**Results on band gap and effective electron mass for crystals that contain barium**

This report covers 6 crystals that contain barium. Their band gap and effective electron mass were obtained from rev-vdW-DF2 calculations carried out in VASP and are given in the following table. The geometries were not relaxed in the present calculations. They had been relaxed earlier with r2SCAN. The mean atomic mass is given by the composition and is therefore independent of the calculations reported here.

| crystal | structure | band gap (eV) | mean atomic mass (u) | electron mass (mₑ) |
|---|---|---|---|---|
| BaSrTi2O6 | I4mm | 1.81 | 41.7 | 0.597 |
| BaHf2SnO6 | P4/mmm | 2.85 | 70.9 | 0.651 |
| BaHf2PbO6 | P4/mmm | 3.47 | 79.8 | 0.669 |
| BaCaHf2O6 | P4/mmm | 3.65 | 63.0 | 0.492 |
| BaSrHf2O6 | P4/mmm | 3.68 | 67.8 | 0.480 |
| Ba2ZrSnO6 | Fm-3m | 4.12 | 58.1 | 0.462 |

The largest effective electron mass in the table belongs to BaHf2PbO6 (0.669 mₑ), the smallest to Ba2ZrSnO6 (0.462 mₑ). Where the effective electron mass is larger, the band gap is usually smaller. The comparison of BaHf2PbO6 with BaSrTi2O6 runs against this tendency. Although the effective electron mass of BaHf2PbO6 is larger, at 0.669 mₑ compared with 0.597 mₑ, its band gap of 3.47 eV is larger than the 1.81 eV of BaSrTi2O6.